The table below lists the net spin moment per atom and volume per atom of 12 crystals of two elements, calculated with r2SCAN+rVV10 in VASP. The column of mean atomic mass derives from the chemical formula rather than from the calculations.

```json
[
  {"crystal": "MnB2", "structure": "P6/mmm", "net moment per atom (μB)": 0.00, "mean atomic mass (u)": 25.5, "volume per atom (Å³)": 7.86},
  {"crystal": "FeCl2", "structure": "CdI2 type", "net moment per atom (μB)": 0.00, "mean atomic mass (u)": 42.2, "volume per atom (Å³)": 20.44},
  {"crystal": "TiCo", "structure": "CsCl type", "net moment per atom (μB)": 0.45, "mean atomic mass (u)": 53.4, "volume per atom (Å³)": 13.25},
  {"crystal": "VGe3", "structure": "Pm-3n", "net moment per atom (μB)": 0.49, "mean atomic mass (u)": 67.2, "volume per atom (Å³)": 16.25},
  {"crystal": "VSe2", "structure": "P6_3/mmc", "net moment per atom (μB)": 0.33, "mean atomic mass (u)": 69.6, "volume per atom (Å³)": 20.69},
  {"crystal": "CrSe2", "structure": "CdI2 type", "net moment per atom (μB)": 0.77, "mean atomic mass (u)": 70.0, "volume per atom (Å³)": 20.26},
  {"crystal": "CuBr2", "structure": "CdI2 type", "net moment per atom (μB)": 0.33, "mean atomic mass (u)": 74.5, "volume per atom (Å³)": 23.27},
  {"crystal": "VTe2", "structure": "P6_3/mmc", "net moment per atom (μB)": 0.33, "mean atomic mass (u)": 102.0, "volume per atom (Å³)": 26.36},
  {"crystal": "MnTe2", "structure": "P6_3mc", "net moment per atom (μB)": 1.05, "mean atomic mass (u)": 103.4, "volume per atom (Å³)": 26.75},
  {"crystal": "EuPd2", "structure": "cubic Laves", "net moment per atom (μB)": 2.35, "mean atomic mass (u)": 121.6, "volume per atom (Å³)": 19.18},
  {"crystal": "TmSb", "structure": "zinc blende", "net moment per atom (μB)": 1.00, "mean atomic mass (u)": 145.3, "volume per atom (Å³)": 41.05},
  {"crystal": "ErTl3", "structure": "Cu3Au type", "net moment per atom (μB)": 0.65, "mean atomic mass (u)": 195.1, "volume per atom (Å³)": 26.20}
]
```

In general, a higher mean atomic mass goes with a larger net spin moment per atom in this table, though not in every case. For CuBr2 and VGe3, the tendency is reversed. Although CuBr2 has the higher mean atomic mass (74.5 u against 67.2 u), its net spin moment per atom of 0.33 μB is smaller than that of VGe3, 0.49 μB.